### Calculated effective electron mass, minimum optical phonon frequency and elastic constant C12 of crystals of space group P4/mmm

This table holds the effective electron mass, minimum optical phonon frequency and elastic constant C12 that I calculated for 7 crystals of space group P4/mmm. The calculations were done with SCAN in VASP 6.6.1.

| crystal | electron mass (mₑ) | min. optical phonon at Γ (cm⁻¹) | C12 (GPa) |
|---|---|---|---|
| Ba2ZrSnO6 | 0.3 | 83.57 | 90 |
| Ba2ZrPbO6 | 0.2 | 66.88 | 78 |
| CaZrAl2O6 | 0.6 | −240.70 | 128 |
| MgZrAl2O6 | 0.7 | −243.66 | 113 |
| SrZrAl2O6 | 0.6 | −247.25 | 146 |
| ZrAl2PbO6 | 0.7 | −249.24 | 157 |
| YAlN2 | 0.1 | −346.01 | 59 |

In most cases I see a higher elastic constant C12 go along with a larger effective electron mass. This does not hold for MgZrAl2O6 and SrZrAl2O6. Although MgZrAl2O6 has the larger effective electron mass (0.7 mₑ against 0.6 mₑ), its elastic constant C12 of 113 GPa is lower than that of SrZrAl2O6, 146 GPa. I record imaginary phonon frequencies in the table with a negative sign. Such a frequency means that the structure, as given, is not stable.